Crystals of space group R3 that contain phosphorus: elastic constant C44, Young's modulus, lattice parameter a and elastic constant C33

We calculated the elastic constant C44, Young's modulus, lattice parameter a and elastic constant C33 of 8 crystals of space group R3 that contain phosphorus with SevenNet-0, using SevenNet 0.13.0, and collected the results in the table.

<table>
<tr><th>crystal</th><th>C44 (GPa)</th><th>Young's modulus (GPa)</th><th>a (Å)</th><th>C33 (GPa)</th></tr>
<tr><td>In6AsP5</td><td>25.9</td><td>69.6</td><td>7.325</td><td>86</td></tr>
<tr><td>Ga5InP6</td><td>27.6</td><td>80.1</td><td>6.831</td><td>128</td></tr>
<tr><td>Ga6AsP5</td><td>27.7</td><td>80.4</td><td>6.782</td><td>127</td></tr>
<tr><td>Al6AsP5</td><td>29.9</td><td>88.8</td><td>6.784</td><td>146</td></tr>
<tr><td>TaMnMoP3</td><td>89.9</td><td>147.9</td><td>5.392</td><td>359</td></tr>
<tr><td>TaWMoP3</td><td>97.8</td><td>176.8</td><td>5.603</td><td>369</td></tr>
<tr><td>TaNbMoP3</td><td>94.9</td><td>192.1</td><td>5.702</td><td>375</td></tr>
<tr><td>Li2TaPO6</td><td>127.7</td><td>273.4</td><td>4.948</td><td>330</td></tr>
</table>

Start with the extremes: the lattice parameter a is largest for In6AsP5, at 7.325 Å, and smallest for Li2TaPO6, at 4.948 Å. Crystals with a larger lattice parameter a mostly have a lower elastic constant C44. An exception is Al6AsP5: its lattice parameter a is larger than that of Ga6AsP5 (6.784 Å against 6.782 Å), yet its elastic constant C44 is higher (29.9 GPa against 27.7 GPa). Not every group series is steady: Al6AsP5 6.784 Å, Ga6AsP5 6.782 Å, In6AsP5 7.325 Å. Here the lattice parameter a neither rises nor falls all the way. Mean lattice parameter a: 5.411 Å for the 4 crystals that contain tantalum, 6.931 Å for all others.